## Net spin moment per atom, formation energy and volume per atom in crystals that contain platinum

Here we collect the net spin moment per atom, formation energy and volume per atom of 18 crystals that contain platinum. The values come from calculations with PBE+U, run in VASP 6.6.1. The mean atomic mass is set by the formula of each crystal. The calculations do not affect it.

| crystal | structure | net moment per atom (μB) | mean atomic mass (u) | formation energy (eV/atom) | volume per atom (Å³) |
|---|---|---|---|---|---|
| Li2MnPtO4 | P2/c | 0.000 | 40.99 | -1.76 | 10.3 |
| Co6PtGe2O9 | R-3m | 0.000 | 46.55 | -1.19 | 13.2 |
| Mn7CuPt2O12 | C2 | 0.273 | 46.83 | -1.55 | 12.7 |
| MnAgPtF6 | Cc | 0.000 | 52.43 | -1.89 | 14.6 |
| CsCoPtF5 | Imma | 0.000 | 60.24 | -2.19 | 17.4 |
| Gd2MgPtO6 | P2_1/c | 1.400 | 62.99 | -2.89 | 12.1 |
| NiPdPt2O6 | Cmmm | 0.000 | 65.13 | -1.03 | 11.4 |
| Gd2NiPtO6 | P2_1/c | 1.600 | 66.43 | -2.52 | 12.1 |
| Eu2Pt3Si5 | Ibam | 0.000 | 102.96 | -0.84 | 18.1 |
| Ca2GdPt3As3 | I4_1md | 0.792 | 116.38 | -1.07 | 21.8 |
| GdMgIn3Pt | Pmma | 0.000 | 120.18 | -0.53 | 22.8 |
| Eu4MgPt | F-43m | 4.923 | 137.87 | -0.41 | 34.7 |
| GdGaPt | Pnma | 2.416 | 140.68 | -1.04 | 20.3 |
| EuPt2Sn3 | Cmcm | 1.183 | 149.71 | -0.50 | 22.9 |
| EuCdPt | Pnma | 2.362 | 153.15 | -0.70 | 24.3 |
| Eu6Ga4Pt13 | Im-3m | 1.832 | 162.03 | -0.82 | 20.1 |
| Gd2InPt2 | Pbam | 2.877 | 163.90 | -0.99 | 23.5 |
| Gd2MgPt9 | R3m | 1.180 | 174.54 | -0.78 | 18.4 |

In most cases, a larger net spin moment per atom comes with a higher mean atomic mass. Eu4MgPt and Gd2MgPt9 go against this trend. Eu4MgPt has the larger net spin moment per atom of the two, 4.923 μB against 1.180 μB. Yet its mean atomic mass is lower: 137.87 u against 174.54 u. Gd2MgPtO6 likewise goes against the tendency when set beside GdMgIn3Pt. Its net spin moment per atom of 1.400 μB exceeds the 0.000 μB of GdMgIn3Pt. However, the mean atomic mass of Gd2MgPtO6 is lower: 62.99 u, against 120.18 u for GdMgIn3Pt. Among these crystals, 3 contain manganese. Their mean net spin moment per atom is 0.091 μB. For the rest it is 1.371 μB.